## Crystals that contain sodium compared by band gaps

The table below lists the band gaps of 18 crystals that contain sodium, as calculated with rSCAN in GPAW. Prior to these calculations, all structures were relaxed with PBEsol. The mean atomic mass given in the table is not a result of the calculations but follows directly from the formula.

| crystal | band gap (eV) | mean atomic mass (u) |
|---|---|---|
| NaLiGeTeO6 (R3) | 3.7 | 33 |
| NaH (rock salt) | 4.3 | 12 |
| Na2GeTeO6 (R3) | 3.6 | 34 |
| Na3CaLuSe4 (P-43m) | 2.9 | 67 |
| NaInSe2 (R-3m) | 1.5 | 74 |
| CsNaPb2Br6 (P4/mmm) | 1.9 | 105 |
| NaGaSi2O6 (C2/c) | 5.2 | 24 |
| Na2SiO3 (Cmc2_1) | 4.5 | 20 |
| NaTaN2 (R-3m) | 1.6 | 58 |
| NaAgB2H8 (P3m1) | 3.8 | 13 |
| RbNa (CsCl type) | 0.0 | 54 |
| Na2SnPbI6 (P4/mmm) | 0.7 | 113 |
| Na3CaLaSe4 (P-43m) | 3.0 | 63 |
| NaSi2N3 (Cmc2_1) | 4.9 | 20 |
| NaLiSi4N6 (Cm) | 5.2 | 19 |
| Na3BS3 (C2/c) | 2.9 | 25 |
| NaGaGe2O6 (C2/c) | 3.5 | 33 |
| NaMgF3 (cubic perovskite) | 7.0 | 21 |

A higher mean atomic mass is, for the most part, accompanied by a smaller band gap. One departure concerns NaMgF3 and NaH. With a mean atomic mass of 21 u, NaMgF3 exceeds NaH (12 u), while its band gap, at 7.0 eV, is larger than that of NaH, at 4.3 eV. NaMgF3 stands at the upper end of the range, with a band gap of 7.0 eV, and RbNa at the lower end, with 0.0 eV. The 4 crystals that contain silicon have a mean band gap of 5.0 eV, compared with 2.9 eV for the remainder.